The table collects PET-OMat-S results from UPET 0.3.1 for the density, shear modulus and Poisson's ratio of 13 crystals of space group P4mm.

| crystal | density (g/cm³) | shear modulus (GPa) | Poisson's ratio |
|---|---|---|---|
| BaTiAl4Au4 | 8.69 | 7.0 | 0.46 |
| Co2Cu2AsP | 7.90 | 25.3 | 0.42 |
| GaCoAgAu | 11.80 | 28.2 | 0.38 |
| TaNi2Si | 10.56 | 36.6 | 0.41 |
| CoNi2RuSi8 | 5.09 | 45.4 | 0.36 |
| Nb2CuRu | 9.25 | 54.6 | 0.37 |
| Al3NiAgIr | 8.62 | 59.0 | 0.32 |
| Mn2Fe2CoNi | 8.04 | 61.3 | 0.25 |
| NbCuRhRu | 10.26 | 71.2 | 0.35 |
| MnFe6CoPt2 | 11.22 | 75.0 | 0.32 |
| Al3CoNiIr | 8.65 | 93.5 | 0.28 |
| TiTaNbCo9 | 9.95 | 107.6 | 0.28 |
| ScAl2GaN4 | 4.83 | 153.7 | 0.21 |

The Poisson's ratio and the shear modulus run in opposite directions, with a higher Poisson's ratio generally going with a lower shear modulus. MnFe6CoPt2 departs from this trend: its Poisson's ratio is higher than that of Mn2Fe2CoNi (0.32 against 0.25), yet its shear modulus is higher (75.0 GPa against 61.3 GPa).